This section reports calculated minimum optical phonon frequency, mean nearest-neighbour distance and formation energy for 11 crystals of three elements. All values were obtained with SevenNet-l3i5 as implemented in SevenNet.

```json
[
  {"crystal": "Fe2CoNi", "structure": "I4/mmm", "min. optical phonon at Γ (cm⁻¹)": 151.2, "mean nearest-neighbour distance (Å)": 2.4482, "formation energy (eV/atom)": -0.0804},
  {"crystal": "ZnAlAu", "structure": "half-Heusler", "min. optical phonon at Γ (cm⁻¹)": 126.6, "mean nearest-neighbour distance (Å)": 2.6393, "formation energy (eV/atom)": -0.2991},
  {"crystal": "ZrAl6W", "structure": "C2/m", "min. optical phonon at Γ (cm⁻¹)": 95.8, "mean nearest-neighbour distance (Å)": 2.7032, "formation energy (eV/atom)": -0.3612},
  {"crystal": "CdPb2Te3", "structure": "P-3m1", "min. optical phonon at Γ (cm⁻¹)": 37.3, "mean nearest-neighbour distance (Å)": 3.1802, "formation energy (eV/atom)": -0.3773},
  {"crystal": "Zr6B5C", "structure": "C2/m", "min. optical phonon at Γ (cm⁻¹)": 157.8, "mean nearest-neighbour distance (Å)": 2.4056, "formation energy (eV/atom)": -0.4736},
  {"crystal": "Zn2TeSe", "structure": "R3m", "min. optical phonon at Γ (cm⁻¹)": 45.7, "mean nearest-neighbour distance (Å)": 2.5415, "formation energy (eV/atom)": -0.5741},
  {"crystal": "HfTaSi", "structure": "Fmmm", "min. optical phonon at Γ (cm⁻¹)": 85.0, "mean nearest-neighbour distance (Å)": 2.6663, "formation energy (eV/atom)": -0.6287},
  {"crystal": "Hf7NbC4", "structure": "R3m", "min. optical phonon at Γ (cm⁻¹)": 103.8, "mean nearest-neighbour distance (Å)": 2.2319, "formation energy (eV/atom)": -0.7153},
  {"crystal": "Y2ZnPt", "structure": "P4/mmm", "min. optical phonon at Γ (cm⁻¹)": 67.9, "mean nearest-neighbour distance (Å)": 3.0557, "formation energy (eV/atom)": -0.8308},
  {"crystal": "Sr4Bi2O", "structure": "I4/mmm", "min. optical phonon at Γ (cm⁻¹)": -115.4, "mean nearest-neighbour distance (Å)": 2.9135, "formation energy (eV/atom)": -1.4790},
  {"crystal": "MgCuF4", "structure": "Cmmm", "min. optical phonon at Γ (cm⁻¹)": -96.6, "mean nearest-neighbour distance (Å)": 1.9815, "formation energy (eV/atom)": -2.5345}
]
```

- Of the crystals in the table, Fe2CoNi has the highest formation energy at −0.0804 eV/atom, and MgCuF4 the lowest at −2.5345 eV/atom.
- There is a general tendency for the minimum optical phonon frequency to be higher in crystals with a higher formation energy.
- Not every pair follows the trend, however. CdPb2Te3 has a higher formation energy than Hf7NbC4, with −0.3773 eV/atom compared with −0.7153 eV/atom, but its minimum optical phonon frequency of 37.3 cm⁻¹ is lower than the 103.8 cm⁻¹ of Hf7NbC4.

Where the table lists a negative phonon frequency, the value should be read as imaginary. Such a frequency shows that the structure, in its present form, is not stable.